**Elastic constant C13, Young's modulus, elastic constant C44 and mean nearest-neighbour distance for a set of crystals of space group R3**

Calculations with PET-OMat-S, carried out in UPET 0.3.1, provide the elastic constant C13, Young's modulus, elastic constant C44 and mean nearest-neighbour distance of the 6 crystals of space group R3 listed in the table below.

| crystal | C13 (GPa) | Young's modulus (GPa) | C44 (GPa) | mean nearest-neighbour distance (Å) |
|---|---|---|---|---|
| SiGe | 25 | 125.3 | 44.35 | 2.41 |
| Fe3TeO6 | 72 | 131.3 | 45.38 | 2.03 |
| Ir3RuSn4 | 139 | 135.3 | 53.09 | 2.75 |
| Si11C | 40 | 154.8 | 53.84 | 2.17 |
| Sc2AlGaO6 | 111 | 224.8 | 90.15 | 1.96 |
| VCr3Si4 | 108 | 260.1 | 103.46 | 2.34 |

The ordering of the crystals by elastic constant C44 coincides with their ordering by Young's modulus, without exception. The highest elastic constant C44 in the table belongs to VCr3Si4, at 103.46 GPa, while the lowest is that of SiGe, at 44.35 GPa.